Calculated data: density of states near the Fermi level and maximum atomic spin moment of 8 films that contain manganese. Method: PBE. Program: CP2K. Before these calculations, all structures had been relaxed with LDA.

| crystal | crystal structure | film | DOS within 0.2 eV of the Fermi level (states/eV per atom) | max. spin moment of an atom (μB) |
|---|---|---|---|---|
| MnZn2Ni(110) | P4/mmm | 7.4 Å | 0.656 | 3.80 |
| MnZn3Sn2S6(110) | – | 7 Å, Sn at the surface | 0.146 | 4.36 |
| MnAl2Ni(110) | P4/mmm | 5.9 Å | 0.689 | 3.20 |
| MnCrGe2(110) | Heusler | 8.2 Å | 0.630 | 2.95 |
| MnPt3(111) | Cu3Au type | 6.7 Å | 1.042 | 4.32 |
| MnZnS2(110) | – | 7 Å, Mn at the surface | 0.249 | 4.48 |
| Mg2MnZn3S6(110) | – | 7 Å, Mg at the surface | 0.081 | 4.54 |
| MnMoN2(11-20) | P6_3/mmc | 4.2 Å | 0.698 | 2.13 |

There is a tendency here. Crystals with a larger maximum atomic spin moment usually have a lower density of states near the Fermi level. Compare MnPt3(111) with MnCrGe2(110). MnPt3(111) has the larger maximum atomic spin moment (4.32 μB against 2.95 μB), but its density of states near the Fermi level is higher (1.042 states/eV per atom against 0.630 states/eV per atom).